Point defects in crystals that contain chlorine: calculated maximum atomic spin moment and maximum gap near the Fermi level

We calculated the maximum atomic spin moment and maximum gap near the Fermi level of 10 point defects in crystals that contain chlorine with PBE as implemented in Quantum ESPRESSO, and the table that follows reports the values obtained.

| crystal | crystal structure | defect | max. spin moment of an atom (μB) | max. gap near the Fermi level (eV) |
|---|---|---|---|---|
| CsRbClF | P4mm | Cl vacancy, cell of 31 atoms | 0.015 | 3.94 |
| K5Br2Cl3 | C2/m | Br vacancy, cell of 29 atoms | 0.017 | 3.71 |
| RbClO3 | R3m | 25% Sr | 0.066 | 4.05 |
| K2NaCl3 | P-3m1 | K vacancy, cell of 23 atoms | 0.111 | 5.07 |
| AlCl3 | – | 12.5% Ge, sheet | 0.240 | 3.47 |
| Na4Br3Cl | Pm-3m | 16.7% Te | 0.499 | 2.70 |
| NaScCl4 | Pbcn | Se-doped, cell of 24 atoms | 0.517 | 1.90 |
| Zr2BrN2Cl | – | V-doped, sheet, cell of 24 atoms | 0.660 | 1.24 |
| TiCl3 | – | 12.5% Sn, sheet | 0.744 | 1.21 |
| CrCl3 | – | Mg-doped, sheet, cell of 32 atoms | 2.629 | 1.64 |

At the upper end of the maximum gap near the Fermi level values stands the K vacancy in K2NaCl3 with 5.07 eV, and at the lower end stands TiCl3 with 12.5% Sn with 1.21 eV. A general tendency emerges from the data, in that a smaller maximum atomic spin moment is usually found in crystals with a larger maximum gap near the Fermi level. One pair that departs from this trend is the K vacancy in K2NaCl3 and the Cl vacancy in CsRbClF. Although the maximum gap near the Fermi level of the K vacancy in K2NaCl3 is larger (5.07 eV compared with 3.94 eV), its maximum atomic spin moment of 0.111 μB is larger than the 0.015 μB found for the Cl vacancy in CsRbClF.